For 19 films that contain antimony, PBEsol calculations in VASP yield the surface energy, band gap and work function shown in the table.

```
crystal	crystal structure	film	surface energy (J/m²)	band gap (eV)	work function (eV)
GaInSb2(010)	Cm	5.7 Å	0.283	0.000	4.362
Cs5Sr2Sb3(100)	I4/mmm	8.8 Å	0.300	0.000	2.140
Ga3Sb2N(100)	I-4m2	3.9 Å	0.325	0.000	4.447
In2Au3Sb(010)	C2/m	7.9 Å	0.389	0.000	4.217
GaIn2BiSb2(010)	Imm2	6.9 Å	0.457	0.000	4.479
In2BSb3(100)	Imm2	6.3 Å	0.487	0.000	4.558
GaSb(100)	I-4m2	8.2 Å	0.510	0.000	4.562
ReSb4(010)	P-1	12.9 Å	0.605	0.000	4.520
AlGaSbP(11-20)	R3m	6.2 Å	0.637	0.000	5.028
Al4GaSb3P2(11-20)	R3m	6.2 Å	0.660	0.000	5.015
In3SbP2(010)	Imm2	6.5 Å	0.682	0.000	4.612
InAu2Sb(100)	Pmmn	4.4 Å	0.712	0.000	4.319
AlBSbN(11-20)	R3m	5.1 Å	0.725	0.000	4.412
Ni3Sn2Sb2(001)	C2/m	5.1 Å	0.805	0.000	4.339
Ni2SbAs(11-20)	P-6m2	3.8 Å	0.828	0.000	4.438
LaScSb(100)	I4/mmm	6.7 Å	1.082	0.000	3.153
CoSb2O6(100)	P4_2/mnm	7.0 Å	1.271	0.000	6.228
NbGeSb(100)	P4/nmm	9.2 Å	1.661	0.000	4.420
OsSb2(100)	Pnnm	11.9 Å	2.083	0.000	4.575
```

- The table shows no clear relation between the surface energy and the work function.
- At 2.083 J/m², the surface energy of OsSb2(100) is the highest in the set. GaInSb2(010) has the lowest, 0.283 J/m².
- For the 6 crystals that contain gallium, the surface energy averages 0.479 J/m². The rest average 0.895 J/m².